Lattice parameter a, lattice parameter b and formation energy of crystals of space group Pm from calculation

The table below lists the lattice parameter a, lattice parameter b and formation energy of 8 crystals of space group Pm, all of which were calculated with MS-PBEl in VASP.

| crystal | a (Å) | b (Å) | formation energy (eV/atom) |
|---|---|---|---|
| Si5Sn7 | 6.04 | 4.283 | 0.169 |
| HfTiMo2N2 | 4.79 | 3.002 | -0.786 |
| Ta2RuCN2 | 5.00 | 2.924 | -0.113 |
| Ta2WCN2 | 5.17 | 2.887 | -0.506 |
| Si5Ge7 | 5.59 | 3.941 | 0.019 |
| Ta2NbCN2 | 5.20 | 2.924 | -0.784 |
| Ta2VCN2 | 5.10 | 2.847 | -0.673 |
| Si5C7 | 4.18 | 2.687 | 0.500 |

- Sorting the crystals by formation energy does not bring their lattice parameter a into any recognizable order.
- The calculated formation energy reaches its largest value for Si5C7, namely 0.500 eV/atom, and its smallest for HfTiMo2N2, namely -0.786 eV/atom.
- Averaged over the 3 crystals that contain silicon, the formation energy comes to 0.229 eV/atom, compared with -0.572 eV/atom for the others.